The table below lists the band gap and electron affinity of 13 films with (100) faces, which I calculated with PBEsol in GPAW 26.7.0.

```
crystal	crystal structure	film	band gap (eV)	electron affinity (eV)
MgZn2O3(100)	Cmc2_1	9.7 Å	1.9	4.53
Y3P3S2O10(100)	–	10 Å, S at the surface	2.8	2.72
Mg5ZnO6(100)	–	13 Å, Mg at the surface	3.2	1.87
ZnCd2Te3(100)	I-4m2	6.7 Å	1.5	3.70
SiO2(100)	P4_32_12	7.5 Å	5.9	1.90
ZnHg2Te2Se(100)	Imm2	4.4 Å	1.3	3.83
Mg4ZnO5(100)	–	13 Å, Mg at the surface	0.2	4.08
Al5AsP4(100)	I-4	17.4 Å	0.5	4.70
GePbSeS(100)	Pmn2_1	10.2 Å	0.5	3.97
Cd2TeSe(100)	P4/nmm	8.3 Å	0.9	3.87
ZnCd2SeS2(100)	I-4m2	8.1 Å	1.5	4.21
Si3Sn(100)	Pmma	7.9 Å, H-capped	0.9	3.77
ZrGeO4(100)	I-4m2	5.7 Å	2.7	3.75
```

Of all entries, Al5AsP4(100) comes out with the largest electron affinity (4.70 eV). The smallest electron affinity is that of Mg5ZnO6(100), at 1.87 eV. Sorting by electron affinity roughly reverses the order by band gap, since larger electron affinities tend to come with smaller band gaps. MgZn2O3(100) and Si3Sn(100) go against this. MgZn2O3(100) has the larger electron affinity of the two, 4.53 eV compared with 3.77 eV, but its band gap, 1.9 eV, is larger than the 0.9 eV of Si3Sn(100). Mg5ZnO6(100) and SiO2(100) have nearly the same electron affinity (1.87 eV and 1.90 eV) but clearly different band gaps: 3.2 eV and 5.9 eV. I split the table: the 6 crystals that contain oxygen average 3.14 eV in electron affinity, the remaining ones 4.01 eV.